The table lists 10 crystals of space group Cmmm together with their volume per atom, density, formation energy and density of states near the Fermi level, calculated with PBEsol in GPAW 26.7.0.

| crystal | volume per atom (Å³) | density (g/cm³) | formation energy (eV/atom) | DOS within 0.2 eV of the Fermi level (states/eV per atom) |
|---|---|---|---|---|
| CuRu | 12.819 | 10.662 | 0.421 | 1.29 |
| ZrTiSi2 | 15.824 | 5.123 | −0.599 | 0.54 |
| Fe2CoRh | 12.114 | 9.373 | 0.008 | 0.94 |
| HfNbO4 | 12.125 | 7.655 | −2.994 | 0.49 |
| Al3Fe5 | 11.265 | 6.637 | −0.263 | 0.97 |
| Ta2S5 | 23.893 | 5.185 | −0.666 | 0.54 |
| TiTaAl6 | 15.634 | 5.187 | −0.369 | 0.29 |
| Ta3NbC4 | 10.966 | 12.943 | −0.671 | 0.32 |
| WGeO4 | 10.303 | 8.608 | −1.801 | 0.29 |
| NiCuCl4 | 18.713 | 3.905 | −0.583 | 0.59 |

Crystals with a larger volume per atom tend to have a lower density. The tendency does not hold for CuRu and Al3Fe5. With a volume per atom of 12.819 Å³, CuRu exceeds Al3Fe5 (11.265 Å³), but the density of CuRu, 10.662 g/cm³, is higher than that of Al3Fe5, 6.637 g/cm³.

The greater density of CuRu follows from the mass of its atoms alone. Its mean atomic mass is 82 u, against 45 u for Al3Fe5, and this outweighs the larger volume per atom of CuRu. With respect to the density, the extremes are Ta3NbC4 at 12.943 g/cm³ and NiCuCl4 at 3.905 g/cm³.